Calculated here with PBEsol in VASP: longitudinal speed of sound, band gap, Poisson's ratio and Young's modulus of 6 crystals of space group Fm-3m that contain rhodium, one row per crystal. Caveat: calculations of this kind say nothing about whether each of these crystals can be made. Some exist only on paper.

| crystal | longitudinal speed of sound (km/s) | band gap (eV) | Poisson's ratio | Young's modulus (GPa) |
|---|---|---|---|---|
| TiRh7 | 6.520 | 0.0 | 0.25 | 413.2 |
| Rh7W | 6.304 | 0.0 | 0.26 | 446.4 |
| TiTaRh6 | 6.256 | 0.0 | 0.26 | 404.1 |
| NaTl2RhF6 | 3.310 | 1.7 | 0.32 | 54.3 |
| Rb2NaRhF6 | 4.195 | 1.9 | 0.27 | 63.3 |
| K2NaRhF6 | 4.706 | 2.0 | 0.28 | 62.3 |

Among the 3 crystals that contain sodium, the mean band gap comes to 1.9 eV, while the others have a mean of 0.0 eV. On the whole, band gap and Poisson's ratio rise together. Where the band gap is larger, the Poisson's ratio is mostly higher too. Compared with NaTl2RhF6, Rb2NaRhF6 has a larger band gap, 1.9 eV against 1.7 eV, and nevertheless a lower Poisson's ratio, 0.27 against 0.32.